### Crystals of space group P3m1 that contain carbon: formation energy, lattice parameter a and density

This section reports calculated formation energy, lattice parameter a and density for 14 crystals of space group P3m1 that contain carbon. All values come from r2SCAN+SOC calculations carried out in the unnamed code.

```json
[
  {"crystal": "Ge2Sn3C", "formation energy (eV/atom)": 0.49, "a (Å)": 4.084, "density (g/cm³)": 5.83},
  {"crystal": "ZrCdSeC", "formation energy (eV/atom)": -0.09, "a (Å)": 4.023, "density (g/cm³)": 5.35},
  {"crystal": "Si3Ge2C", "formation energy (eV/atom)": 0.32, "a (Å)": 3.655, "density (g/cm³)": 3.83},
  {"crystal": "TiNb2WC4", "formation energy (eV/atom)": -0.17, "a (Å)": 3.606, "density (g/cm³)": 7.59},
  {"crystal": "Si2GeC", "formation energy (eV/atom)": 0.35, "a (Å)": 3.451, "density (g/cm³)": 3.84},
  {"crystal": "VMo2SiC4", "formation energy (eV/atom)": 0.19, "a (Å)": 3.311, "density (g/cm³)": 5.59},
  {"crystal": "Zr2Ta2CN", "formation energy (eV/atom)": -0.93, "a (Å)": 3.180, "density (g/cm³)": 10.54},
  {"crystal": "Ta2Nb2CN", "formation energy (eV/atom)": -0.81, "a (Å)": 3.116, "density (g/cm³)": 11.57},
  {"crystal": "MoSiC2", "formation energy (eV/atom)": 0.21, "a (Å)": 3.111, "density (g/cm³)": 5.29},
  {"crystal": "MoSi2C3", "formation energy (eV/atom)": 0.04, "a (Å)": 3.100, "density (g/cm³)": 4.66},
  {"crystal": "TiNbC", "formation energy (eV/atom)": -0.67, "a (Å)": 3.083, "density (g/cm³)": 6.25},
  {"crystal": "TiTaC", "formation energy (eV/atom)": -0.73, "a (Å)": 3.073, "density (g/cm³)": 9.95},
  {"crystal": "V3WSi2C2", "formation energy (eV/atom)": -0.44, "a (Å)": 3.008, "density (g/cm³)": 7.44},
  {"crystal": "V3Al2WC2", "formation energy (eV/atom)": -0.48, "a (Å)": 2.920, "density (g/cm³)": 7.06}
]
```

- The highest density in the table belongs to Ta2Nb2CN (11.57 g/cm³). The lowest density belongs to Si3Ge2C (3.83 g/cm³).
- Crystals with a higher density tend, on the whole, to have a lower formation energy.
- An exception is Ge2Sn3C compared with MoSi2C3: although the density of Ge2Sn3C is higher (5.83 g/cm³ against 4.66 g/cm³), its formation energy is higher (0.49 eV/atom against 0.04 eV/atom).